**The lattice parameter c and density of crystals of space group I4/mmm that contain germanium**

I ran CHGNet 0.3.0 calculations in the chgnet package for 9 crystals of space group I4/mmm that contain germanium, and the table collects the resulting lattice parameter c and density. The mean atomic mass is not a result of the calculations. I read it off the formula.

| crystal | c (Å) | mean atomic mass (u) | density (g/cm³) |
|---|---|---|---|
| Ba2GeO4 | 13.27 | 59 | 6.30 |
| Ca2GeO4 | 11.83 | 31 | 4.25 |
| CaMn2Ge2 | 10.95 | 59 | 5.60 |
| LaCo2Ge2 | 10.33 | 80 | 7.78 |
| SrNi2Ge2 | 10.13 | 70 | 6.54 |
| YNi2Ge2 | 9.93 | 70 | 7.20 |
| LaNi2Ge2 | 9.89 | 80 | 7.62 |
| WGe2 | 8.33 | 110 | 11.76 |
| MoGe2 | 8.31 | 80 | 8.63 |

The lattice parameters c range from 8.31 Å for MoGe2 up to 13.27 Å for Ba2GeO4. As a rule of thumb, the lattice parameter c and the density pull in opposite directions here: where the lattice parameter c is larger, the density tends to be lower. The tendency does not hold for LaCo2Ge2 compared with YNi2Ge2. Although the lattice parameter c of LaCo2Ge2 is larger (10.33 Å against 9.93 Å), its density, 7.78 g/cm³, is higher than the 7.20 g/cm³ of YNi2Ge2. With a lattice parameter c of 8.33 Å for WGe2 and 8.31 Å for MoGe2, the two are nearly alike in that respect. Their densities, 11.76 g/cm³ and 8.63 g/cm³, are not.